The table lists the minimum direct gaps of 10 crystals of four elements, calculated with r2SCAN in VASP 6.6.1. Crystal structures were relaxed beforehand with HSE06+D3. The column of mean atomic mass is obtained directly from the composition.

| crystal | minimum direct gap (eV) | mean atomic mass (u) |
|---|---|---|
| Hf2TiSe5S (P3m1) | 0.368 | 92.4 |
| Bi3SbTe4Se2 (Pm) | 0.412 | 141.7 |
| H3C4S3N (P2_1/c) | 0.980 | 14.7 |
| Bi6Te3Se4S2 (P-1) | 1.301 | 134.4 |
| Bi6Te3Se4S2 (Cm) | 1.315 | 134.4 |
| H4SeCN2 (Pmc2_1) | 3.281 | 15.4 |
| H4SeCN2 (P-42_1m) | 3.918 | 15.4 |
| H4CSN2 (P-42_1m) | 4.348 | 9.5 |
| H4CN2O (P-42_1m) | 5.656 | 7.5 |
| SiH9C3Cl (P2_1/m) | 6.417 | 7.8 |

Of the crystals listed, SiH9C3Cl has the largest minimum direct gap (6.417 eV) and Hf2TiSe5S the smallest (0.368 eV). A larger minimum direct gap mostly goes with a lower mean atomic mass in these crystals. A deviation: Bi6Te3Se4S2 (Cm) has minimum direct gap 1.315 eV and mean atomic mass 134.4 u, while H3C4S3N has minimum direct gap 0.980 eV and mean atomic mass 14.7 u. Although the minimum direct gap of Bi6Te3Se4S2 (Cm) is larger, its mean atomic mass is higher. Whether each of these crystals can actually be made is not determined by such calculations, and some are known only on paper.